### Calculated density and mean nearest-neighbour distance of crystals that contain copper

I calculated density and mean nearest-neighbour distance for 13 crystals that contain copper with PET-MAD-S 1.6, using UPET. The results are collected in the table below. I did not calculate the mean atomic mass. It is taken from the formula of each crystal.

| crystal | mean atomic mass (u) | density (g/cm³) | mean nearest-neighbour distance (Å) |
|---|---|---|---|
| CuAg11Sn4 (Pmm2) | 107.8 | 9.69 | 2.93 |
| LaCu2Sn2 (P4/nmm) | 100.7 | 7.84 | 2.74 |
| InCuAgIr (Pmmm) | 119.6 | 12.77 | 2.74 |
| NiCuHg2 (P4/mmm) | 130.9 | 13.92 | 2.72 |
| NiCu2Ag (I-4m2) | 73.4 | 9.63 | 2.61 |
| CuBiSCl2 (Cmcm) | 75.1 | 5.71 | 2.55 |
| Al6Cu2Ru (I4/mmm) | 43.3 | 4.44 | 2.50 |
| Cu2GeAsP (P4mm) | 61.1 | 5.89 | 2.46 |
| CsCu3S2 (P-3m1) | 64.6 | 3.98 | 2.39 |
| GaCuSe2 (Pmn2_1) | 72.8 | 5.48 | 2.38 |
| CuAgS (Cmcm) | 67.8 | 6.24 | 2.33 |
| Zn2Cu2SiSn3P8 (C2) | 55.6 | 4.41 | 2.33 |
| InCuO2 (R3m) | 52.6 | 6.46 | 2.05 |

On the whole, a higher mean atomic mass goes with a larger mean nearest-neighbour distance in this table. CuAgS and Al6Cu2Ru are an exception. CuAgS has the higher mean atomic mass (67.8 u against 43.3 u). Yet its mean nearest-neighbour distance is smaller, at 2.33 Å against 2.50 Å. The largest value of mean nearest-neighbour distance in this set, 2.93 Å, is that of CuAg11Sn4. The smallest, 2.05 Å, is that of InCuO2.